Using PBEsol within Quantum ESPRESSO, we calculated the transverse speed of sound, effective hole mass and elastic constant C13 of 12 crystals of two elements. The results are collected in the table.

| crystal | structure | transverse speed of sound (km/s) | hole mass (mₑ) | C13 (GPa) |
|---|---|---|---|---|
| ZnTe | P6_422 | 2.123 | 0.106 | 42.53 |
| BaS3 | P-42_1m | 2.505 | 0.798 | 24.83 |
| BaO2 | I4/mmm | 2.609 | 2.834 | 36.77 |
| MgO | wurtzite | 3.808 | 0.972 | 97.64 |
| CdSe | wurtzite | 1.624 | 0.158 | 37.70 |
| GeO2 | P4_12_12 | 2.452 | 2.725 | 8.92 |
| GeS2 | P3_121 | 1.730 | 0.961 | 10.08 |
| BaSe3 | P-42_1m | 2.009 | 0.713 | 21.99 |
| TiO2 | I4_1/amd | 3.857 | 1.403 | 149.46 |
| SnO2 | rutile | 3.570 | 1.397 | 144.35 |
| GaP | wurtzite | 3.537 | 0.257 | 36.40 |
| SiO2 | rutile | 7.045 | 1.229 | 186.48 |

A higher elastic constant C13 is, for the most part, accompanied by a higher transverse speed of sound. A counterexample is given by CdSe and GeO2. With an elastic constant C13 of 37.70 GPa, CdSe exceeds GeO2 (8.92 GPa) in this respect, but its transverse speed of sound, 1.624 km/s, is lower than the 2.452 km/s found for GeO2. The mean elastic constant C13 is 103.94 GPa for the 6 crystals that contain oxygen and 28.92 GPa for all others.